## Table of band gap on the k-point mesh and net spin moment per atom for crystals that contain nickel

Calculated values of the band gap on the k-point mesh and net spin moment per atom for 8 crystals that contain nickel are collected in the table. The calculations used PBE+U in VASP. A gap below 0.1 eV counts as zero. Only the formula is needed for the mean atomic mass, so it does not depend on the calculations.

```
crystal	mean atomic mass (u)	gap on the k-point mesh (eV)	net moment per atom (μB)
Gd2Ni7P4 (Pmn2_1)	65	0.00	1.10
Cs2RbNiF5 (P4/mbm)	56	3.27	0.22
Cs2NiCuF6 (P4/mmm)	50	0.00	0.00
Rb6NiGe2O8 (P-1)	50	2.31	0.12
KBaNiO3 (Cmce)	47	1.98	0.00
Ca2InNiO5 (Ima2)	37	0.00	0.11
RbNiBO3 (P2_12_12_1)	34	3.77	0.00
Ni2N2O7 (C2/m)	23	0.00	0.00
```

In most cases, a crystal with a larger net spin moment per atom also has a higher mean atomic mass. Compare Ca2InNiO5 with Cs2NiCuF6. The net spin moment per atom of Ca2InNiO5 is larger (0.11 μB against 0.00 μB), while its mean atomic mass is lower (37 u against 50 u). For the 5 crystals that contain oxygen, the net spin moment per atom averages 0.05 μB. The other crystals average 0.44 μB.